### Crystals of space group P-62m that contain boron: formation energy and mean nearest-neighbour distance

Using Quantum ESPRESSO 7.5 with PBE, we calculated the formation energy and mean nearest-neighbour distance of 10 crystals of space group P-62m that contain boron. The results are tabulated here.

```
crystal,formation energy (eV/atom),mean nearest-neighbour distance (Å)
Cs3NbAl2B3,0.772,2.717
Au6Si2B,0.263,2.504
NbRuB,-0.534,2.363
Ti6Si2B,-0.662,2.503
NbMnB,-0.599,2.284
Ta6Si2B,-0.445,2.554
NbFeB,-0.563,2.273
Ga6Si2B,0.333,2.598
Li6Si2B,0.049,2.473
NbCoB,-0.540,2.280
```

Where the formation energy is higher, the mean nearest-neighbour distance is usually larger too. For NbCoB and Ti6Si2B, the trend is reversed: −0.540 eV/atom against −0.662 eV/atom in formation energy, but 2.280 Å against 2.503 Å in mean nearest-neighbour distance, so the mean nearest-neighbour distance of NbCoB is smaller. Mean nearest-neighbour distances range from 2.273 Å for NbFeB to 2.717 Å for Cs3NbAl2B3.